## Table of density and volume per atom for crystals of space group I4/m

Calculations with PET-OMat-S in UPET yield the density and volume per atom for 12 crystals of space group I4/m. These values make up the table. Unlike the other columns, the mean atomic mass requires no calculation beyond the formula.

\begin{tabular}{lrrr}
\hline
crystal & mean atomic mass (u) & density (g/cm³) & volume per atom (Å³) \\
\hline
Sr2CdTeS6 & 61 & 3.9 & 25.67 \\
BaTiO3 & 47 & 4.9 & 15.89 \\
Ti4NbN5 & 35 & 5.9 & 9.92 \\
KRu4O8 & 44 & 6.0 & 12.19 \\
Sr2HfSnO6 & 57 & 6.8 & 13.82 \\
Pb5TeS4 & 129 & 7.4 & 28.82 \\
AlNi4 & 52 & 7.8 & 11.16 \\
HfTiPb2O6 & 74 & 9.2 & 13.31 \\
Hf5S4 & 113 & 9.7 & 19.43 \\
Hf5Se4 & 134 & 10.5 & 21.31 \\
Hf5Te4 & 156 & 10.6 & 24.34 \\
Au4W & 194 & 18.5 & 17.46 \\
\hline
\end{tabular}

The volume per atom ranges from 9.92 Å³ for Ti4NbN5 to 28.82 Å³ for Pb5TeS4. The volume per atom and the mean atomic mass mostly rise together in this table. The tendency does not hold for Sr2CdTeS6 and Au4W. Although the volume per atom is larger for Sr2CdTeS6, at 25.67 Å³ compared with 17.46 Å³, its mean atomic mass of 61 u is lower than the 194 u of Au4W.